Calculated surface energy and band gap of films with (100) faces

This table contains surface energy and band gap of 12 films with (100) faces. The values come from LDA calculations run in GPAW.

| crystal | crystal structure | film | surface energy (J/m²) | band gap (eV) |
|---|---|---|---|---|
| Cd2SeS(100) | Pmn2_1 | 8.3 Å | 0.43 | 1.62 |
| CO2(100) | P4_12_12 | 8.0 Å | 0.50 | 4.33 |
| Li2LuCl5(100) | I4/m | 12.1 Å | 0.54 | 3.20 |
| AlIn2SbAs2(100) | Imm2 | 8.5 Å | 0.63 | 0.85 |
| MgZnF4(100) | Cmmm | 12.9 Å | 0.70 | 4.47 |
| InAu3(100) | Pmmn | 7.0 Å | 0.97 | 0.00 |
| CaZrAl2Pb2(100) | I4mm | 6.4 Å | 1.06 | 0.00 |
| GaCu2BSe4(100) | I-4 | 13.3 Å | 1.07 | 0.33 |
| PtIrGe2(100) | Pmn2_1 | 3.6 Å | 1.37 | 0.00 |
| Ta5VC6(100) | C2/m | 6.6 Å | 1.81 | 0.00 |
| MgZn2O3(100) | C2/m | 8.9 Å | 2.05 | 0.50 |
| WO2(100) | rutile | 12.3 Å | 2.12 | 0.00 |

Where the band gap is larger, the surface energy is usually lower. Compared with InAu3(100), MgZn2O3(100) has a larger band gap (0.50 eV against 0.00 eV) but a higher surface energy (2.05 J/m² against 0.97 J/m²), contrary to the tendency. The comparison of MgZnF4(100) with Cd2SeS(100) runs against the tendency too: band gap is 4.47 eV for MgZnF4(100) and 1.62 eV for Cd2SeS(100), so MgZnF4(100) has the larger band gap, but surface energy is 0.70 J/m² for MgZnF4(100) and 0.43 J/m² for Cd2SeS(100), which makes it higher for MgZnF4(100).